For 8 germanium interstitials in crystals that contain germanium, the defect formation energy and maximum shift of a host atom were calculated with PET-MAD-S 1.6, using UPET 0.3.1, and are listed in the table.

| crystal | crystal structure | defect | defect formation energy (eV) | max. shift of a host atom (Å) |
|---|---|---|---|---|
| Si5GeC4 | Cm | Ge interstitial, cell of 31 atoms | 6.980 | 2.084 |
| Si3Ge | Imm2 | Ge interstitial, cell of 33 atoms | 3.371 | 0.136 |
| Si4Ge5Sn | Cm | Ge interstitial, cell of 31 atoms | 4.114 | 1.289 |
| Si7Ge | R3 | Ge interstitial, cell of 33 atoms | 1.665 | 1.078 |
| Si4Ge3SnC2 | Cm | Ge interstitial, cell of 31 atoms | 2.748 | 1.396 |
| Ge7C | P-3m1 | Ge interstitial, cell of 49 atoms | -0.138 | 2.024 |
| TiSiGeC | P3m1 | Ge interstitial, cell of 37 atoms | 1.485 | 3.238 |
| Ge | diamond | Ge interstitial, cell of 33 atoms | 3.869 | 0.152 |

The defect formation energy ranges from -0.138 eV for the Ge interstitial in Ge7C to 6.980 eV for the Ge interstitial in Si5GeC4. Knowing the defect formation energy of a crystal here says little about its maximum shift of a host atom. All defects are taken as neutral. Their energies refer to atoms exchanged with the pure elements.